# Elastic constant C33, elastic constant C12, formation energy and lattice parameter a of crystals of space group P4mm that contain germanium

Ran 11 crystals of space group P4mm that contain germanium in SevenNet 0.13.0 with SevenNet-l3i5. The table lists the resulting elastic constant C33, elastic constant C12, formation energy and lattice parameter a.

| crystal | C33 (GPa) | C12 (GPa) | formation energy (eV/atom) | a (Å) |
|---|---|---|---|---|
| VWSi3Ge | 476.1 | 232.0 | -0.28 | 3.22 |
| Nb2V2SiGe | 388.9 | 214.2 | -0.56 | 3.60 |
| RuWSi3Ge | 561.0 | 210.6 | -0.27 | 3.23 |
| TaWSi3Ge | 407.1 | 194.9 | -0.28 | 3.27 |
| Hf2V2SiGe | 264.3 | 166.2 | -0.69 | 3.69 |
| Zr2V2SiGe | 240.0 | 151.0 | -0.73 | 3.73 |
| Ni3PtSi2Ge2 | 304.5 | 143.8 | -0.34 | 3.26 |
| HfNi2PdGe2 | 244.9 | 132.3 | -0.56 | 3.78 |
| V2Mn2SiGe | 404.1 | 115.8 | -0.31 | 3.43 |
| Ti2Ga2GeSn | 265.6 | 59.4 | -0.40 | 4.12 |
| Mg2ZnGeO4 | 22.8 | 38.2 | -1.82 | 3.01 |

The elastic constant C12 of VWSi3Ge is the highest here, 232.0 GPa. That of Mg2ZnGeO4 is the lowest, 38.2 GPa. Sorting by elastic constant C33 roughly sorts by elastic constant C12 too. A higher elastic constant C33 mostly goes with a higher elastic constant C12. Compare V2Mn2SiGe and Hf2V2SiGe. V2Mn2SiGe has the higher elastic constant C33, 404.1 GPa against 264.3 GPa. But its elastic constant C12 is lower, 115.8 GPa against 166.2 GPa. The 8 crystals that contain silicon average 178.6 GPa in elastic constant C12. The others average 76.6 GPa. Close in elastic constant C33, not in elastic constant C12. Hf2V2SiGe: 264.3 GPa and 166.2 GPa. Ti2Ga2GeSn: 265.6 GPa and 59.4 GPa. Not all of these crystals may be possible to make. Calculations of this kind cannot tell. Some are only known on paper.